Computed values of Debye temperature and shear modulus for crystals that contain silicon

I used UPET 0.3.1 with PET-OMat-S to calculate the Debye temperature and shear modulus of 10 crystals that contain silicon. The table collects the results.

```
crystal,structure,elastic Debye temperature (K),shear modulus (GPa)
VSi5C6,P3m1,934.98,132.9
Ti2PtSi2,P4/mbm,459.04,90.0
AlFe6Si,R-3m,479.67,75.1
TiSiC2,Cm,647.79,68.5
FePdSiGe,P2_1,363.91,54.9
Si7Ge5,Cm,456.07,53.4
TaNbSi2,P4/mmm,299.34,42.2
La2AlSi,Amm2,277.62,32.4
Si5GePb2,Cmm2,273.80,30.2
Si3Sb4,P6_3/m,157.74,9.4
```

Crystals with a higher shear modulus mostly have a higher Debye temperature as well. The tendency does not hold for Ti2PtSi2 and TiSiC2. The shear modulus of Ti2PtSi2 is higher (90.0 GPa against 68.5 GPa), but its Debye temperature (459.04 K) is lower than that of TiSiC2 (647.79 K). In this table the highest shear modulus belongs to VSi5C6, with 132.9 GPa, and the lowest shear modulus to Si3Sb4, with 9.4 GPa.